The densities of states near the Fermi level shown for these 9 crystals that contain selenium come from rev-vdW-DF2 calculations run in VASP. All structures come from an earlier relaxation with PBE+D3(BJ). Mean atomic masses come from the chemical formulas, not from the calculations.

<table>
<tr><th>crystal</th><th>DOS within 0.2 eV of the Fermi level (states/eV per atom)</th><th>mean atomic mass (u)</th></tr>
<tr><td>CuSbSe2 (Immm)</td><td>0.19</td><td>85.81</td></tr>
<tr><td>VMoSe4 (P-6m2)</td><td>0.31</td><td>77.13</td></tr>
<tr><td>TaSnSe4 (P-3m1)</td><td>0.35</td><td>102.59</td></tr>
<tr><td>TiSn2Se6 (R-3)</td><td>0.46</td><td>84.35</td></tr>
<tr><td>HfTaTe2Se2 (Pm)</td><td>0.46</td><td>128.76</td></tr>
<tr><td>TaBiSe4 (P-6m2)</td><td>0.75</td><td>117.64</td></tr>
<tr><td>NbReSeS3 (P3m1)</td><td>0.78</td><td>75.71</td></tr>
<tr><td>Cr4Te3Se (P4mm)</td><td>0.80</td><td>83.72</td></tr>
<tr><td>TaSeS (P6_3mc)</td><td>0.81</td><td>97.33</td></tr>
</table>

Of the crystals listed, TaSeS has the highest density of states near the Fermi level, at 0.81 states/eV per atom, and CuSbSe2 the lowest, at 0.19 states/eV per atom. Across these crystals, the mean atomic mass gives no clear guide to the density of states near the Fermi level. A near match in mean atomic mass (77.13 u for VMoSe4, 75.71 u for NbReSeS3) comes with a clear gap in density of states near the Fermi level (0.31 states/eV per atom against 0.78 states/eV per atom).